Crystals of space group I4/mmm, with computed elastic constant C12, density and minimum optical phonon frequency

Calculations with SevenNet-0 in SevenNet 0.13.0 were carried out for 12 crystals of space group I4/mmm, and the resulting elastic constant C12, density and minimum optical phonon frequency are tabulated below. It should be kept in mind that the mean atomic mass depends only on the formula and is not a computed result.

<table>
<tr><th>crystal</th><th>C12 (GPa)</th><th>mean atomic mass (u)</th><th>density (g/cm³)</th><th>min. optical phonon at Γ (cm⁻¹)</th></tr>
<tr><td>NaYBi</td><td>20.1</td><td>106.96</td><td>5.283</td><td>42.22</td></tr>
<tr><td>Mg4CuS5</td><td>41.5</td><td>32.11</td><td>3.095</td><td>-47.81</td></tr>
<tr><td>Nd2CuS4</td><td>53.0</td><td>68.61</td><td>5.355</td><td>-89.63</td></tr>
<tr><td>Sc2SeO2</td><td>61.5</td><td>40.18</td><td>4.454</td><td>-45.36</td></tr>
<tr><td>Nb2Se5</td><td>62.9</td><td>82.95</td><td>3.368</td><td>-64.05</td></tr>
<tr><td>Al6CuPt2</td><td>77.3</td><td>68.40</td><td>6.678</td><td>62.86</td></tr>
<tr><td>Pd2Pt3</td><td>123.5</td><td>159.62</td><td>16.895</td><td>52.11</td></tr>
<tr><td>Al2NiPt</td><td>125.7</td><td>76.93</td><td>9.517</td><td>55.34</td></tr>
<tr><td>InCo2Ni</td><td>154.4</td><td>72.84</td><td>9.127</td><td>64.40</td></tr>
<tr><td>Zr4HfC2N3</td><td>197.7</td><td>60.94</td><td>8.087</td><td>79.76</td></tr>
<tr><td>Zr2NbO6</td><td>206.8</td><td>41.26</td><td>6.175</td><td>73.91</td></tr>
<tr><td>Nb2W2C3</td><td>237.6</td><td>84.22</td><td>11.374</td><td>-55.04</td></tr>
</table>

If the crystals are compared pairwise, the one with the higher density mostly also has the higher elastic constant C12. Exceptions do occur. For Pd2Pt3, a density of 16.895 g/cm³ is found together with an elastic constant C12 of 123.5 GPa, and for Zr2NbO6, a density of 6.175 g/cm³ together with an elastic constant C12 of 206.8 GPa. Thus Pd2Pt3 has the higher density, but its elastic constant C12 is lower. A negative value in the phonon frequency column is to be read as an imaginary frequency. Such a frequency shows that the structure, as given, is not stable.